## Crystals of space group P-3m1: c-axis phonon-limited resistivity at 300 K and transverse speed of sound

Each row is one of 7 crystals of space group P-3m1, with its calculated c-axis phonon-limited resistivity at 300 K and transverse speed of sound. The method was PBEsol, and the program was the unnamed code.

| crystal | c-axis phonon-limited resistivity at 300 K (μΩ cm) | transverse speed of sound (km/s) |
|---|---|---|
| TiNb2C3 | 17.2 | 5.5 |
| HfV2C3 | 56.3 | 4.9 |
| HfTa2C3 | 16.7 | 4.0 |
| TiAlWC | 182.4 | 3.8 |
| AgAuSn2 | 15.2 | 1.5 |
| TaNbC2 | 22.2 | 4.0 |
| HfNb2C3 | 22.3 | 4.7 |

Across these rows, c-axis phonon-limited resistivity at 300 K and transverse speed of sound vary without a clear pattern. Replacing one element by the next in its group gives HfV2C3 56.3 μΩ cm, HfNb2C3 22.3 μΩ cm, HfTa2C3 16.7 μΩ cm. The c-axis phonon-limited resistivity at 300 K decreases each time.